For 11 crystals that contain iodine, the density and band gap were calculated with LDA using CP2K, and the results are given in the table.

```json
[
  {"crystal": "Ca2SbI", "structure": "R-3m", "density (g/cm³)": 4.25, "band gap (eV)": 0.972},
  {"crystal": "Cd2IBr3", "structure": "P-6m2", "density (g/cm³)": 4.69, "band gap (eV)": 0.000},
  {"crystal": "Cs2Pb2IBr5", "structure": "Cmmm", "density (g/cm³)": 5.05, "band gap (eV)": 1.290},
  {"crystal": "LaAsI6", "structure": "R3", "density (g/cm³)": 5.11, "band gap (eV)": 2.363},
  {"crystal": "Cu2IBr3", "structure": "P-6m2", "density (g/cm³)": 5.26, "band gap (eV)": 0.000},
  {"crystal": "AsI3", "structure": "R-3", "density (g/cm³)": 5.39, "band gap (eV)": 1.903},
  {"crystal": "LaYGeI2", "structure": "P2/m", "density (g/cm³)": 5.59, "band gap (eV)": 0.000},
  {"crystal": "CdGeI2O2", "structure": "Pmm2", "density (g/cm³)": 6.15, "band gap (eV)": 0.000},
  {"crystal": "ZrMoPI", "structure": "Pmm2", "density (g/cm³)": 6.96, "band gap (eV)": 0.000},
  {"crystal": "TlI", "structure": "rock salt", "density (g/cm³)": 7.02, "band gap (eV)": 1.551},
  {"crystal": "BiI", "structure": "C2/m", "density (g/cm³)": 7.27, "band gap (eV)": 0.416}
]
```

The band gap of Cs2Pb2IBr5 is 1.290 eV, that of LaAsI6 is 2.363 eV, although their densities are close, at 5.05 g/cm³ and 5.11 g/cm³. The density and the band gap do not appear to be related in any systematic way here.

With LDA, band gaps are in general underestimated relative to measured values.